## Computed surface energy and mean nearest-neighbour distance for films with (101) faces

We calculated the surface energy and mean nearest-neighbour distance of 9 films with (101) faces with MACE-MPA-0, using MACE, and list them in the following table.

```
crystal       crystal structure    film  surface energy (J/m²)  mean nearest-neighbour distance (Å)
Zr2Au(101)               I4/mmm  15.7 Å                   1.73                               2.9748
Nb2WMo2(101)             I4/mmm  12.6 Å                   2.95                               2.7007
FeNi(101)                P4/mmm  12.1 Å                   2.27                               2.4821
Ta2Be(101)               I4/mcm   3.8 Å                   2.58                               2.4409
BaNi2P2(101)             I4/mmm   7.5 Å                   0.83                               2.4112
Bi2SeO2(101)             I4/mmm   7.4 Å                   0.35                               2.3485
Bi2SO2(101)              I4/mmm   7.3 Å                   0.33                               2.3245
LaCo2P2(101)             I4/mmm   3.5 Å                   1.44                               2.3190
GeO2(101)              P4_12_12  12.3 Å                   0.78                               1.7822
```

- In most cases, the higher the surface energy, the larger the mean nearest-neighbour distance.
- The trend does not hold for Ta2Be(101) and Zr2Au(101), among others: Ta2Be(101) has the higher surface energy of the two (2.58 J/m² against 1.73 J/m²) but a smaller mean nearest-neighbour distance (2.4409 Å against 2.9748 Å).
- A further departure occurs for LaCo2P2(101) and Bi2SeO2(101): although LaCo2P2(101) has a higher surface energy (1.44 J/m² versus 0.35 J/m²), its mean nearest-neighbour distance (2.3190 Å) is smaller than that of Bi2SeO2(101) (2.3485 Å).
- The highest surface energy in the table belongs to Nb2WMo2(101) (2.95 J/m²), the lowest surface energy to Bi2SO2(101) (0.33 J/m²).